We calculated the formation energy, density and mean nearest-neighbour distance of 10 crystals of space group Cm with PBE, using VASP. The table shows the results. The column for mean atomic mass follows from the formula of each crystal and does not depend on the calculations. The densities from PBE are usually slightly too low, because the volumes it gives are slightly larger than measured.

```
crystal        mean atomic mass (u)  formation energy (eV/atom)  density (g/cm³)  mean nearest-neighbour distance (Å)
Al3As2P                        43.6                     -0.5297            3.205                                2.424
NbVMoO6                        37.3                     -2.2321            5.134                                1.962
NbSiC2                         36.3                      0.0180            5.059                                1.936
Ba4Zn2Bi3Sb                   142.9                     -0.7798            6.194                                3.080
B2AsN                          27.6                     -0.0452            4.206                                1.649
AlGa4InSb6                     95.9                     -0.1487            5.125                                2.703
In8SbAs6P                      95.1                     -0.2130            5.255                                2.661
Al5InN6                        27.8                     -1.1070            4.038                                1.917
Al2Ga2InAs2P3                  55.1                     -0.4113            3.986                                2.420
Ta4AsP3                       111.5                     -0.8387           11.345                                2.546
```

As a tendency, the mean nearest-neighbour distance increases with the mean atomic mass, so crystals with a higher mean atomic mass mostly show a larger mean nearest-neighbour distance. The tendency does not hold for Al2Ga2InAs2P3 and Al3As2P. Although the mean atomic mass of Al2Ga2InAs2P3 is higher (55.1 u against 43.6 u), its mean nearest-neighbour distance is smaller (2.420 Å against 2.424 Å).